Here we look at 9 point defects in crystals that contain strontium. For each one, the table gives the distance to the site's neighbours, change in volume per atom and substitution energy as calculated with PBE using Quantum ESPRESSO.

```
crystal     crystal structure                      defect  mean distance to neighbours (Å)  change in volume (%)  substitution energy (eV)
Sr2CuO4                I4/mmm   N-doped, cell of 35 atoms                             1.84                   1.1                     4.474
Sr3Ti2SnO9             P4/mmm   N-doped, cell of 30 atoms                             2.03                   0.7                     5.128
SrTiO3       cubic perovskite  Bi-doped, cell of 40 atoms                             2.13                   4.5                     8.800
Sr3PbO                  Pm-3m   F-doped, cell of 35 atoms                             2.72                   1.2                     0.551
SrIr2             cubic Laves  Au-doped, cell of 24 atoms                             2.84                   1.1                    −0.707
Sr2GaIn2Pb               P3m1  Al-doped, cell of 24 atoms                             2.92                  −2.3                     0.275
SrGe2               CdI2 type  La-doped, cell of 27 atoms                             3.16                  −1.0                    −0.185
SrPt2             cubic Laves  La-doped, cell of 24 atoms                             3.29                   0.0                    −0.651
SrPd2Ge2               I4/mmm   Y-doped, cell of 25 atoms                             3.41                  −2.0                    −0.257
```

One trend stands out: when the distance to the site's neighbours is larger, the substitution energy is in most cases lower. Exceptions do occur, such as Bi-doped SrTiO3 compared with N-doped Sr2CuO4. With 2.13 Å against 1.84 Å, Bi-doped SrTiO3 has the larger distance to the site's neighbours, but its substitution energy (8.800 eV) is higher than that of N-doped Sr2CuO4 (4.474 eV).

Here is another way to group the data. Taking only the 4 crystals that contain oxygen, the mean substitution energy is 4.738 eV. All the others give −0.305 eV. Among these crystals, Bi-doped SrTiO3 has the highest substitution energy (8.800 eV). The lowest value, −0.707 eV, is found for Au-doped SrIr2.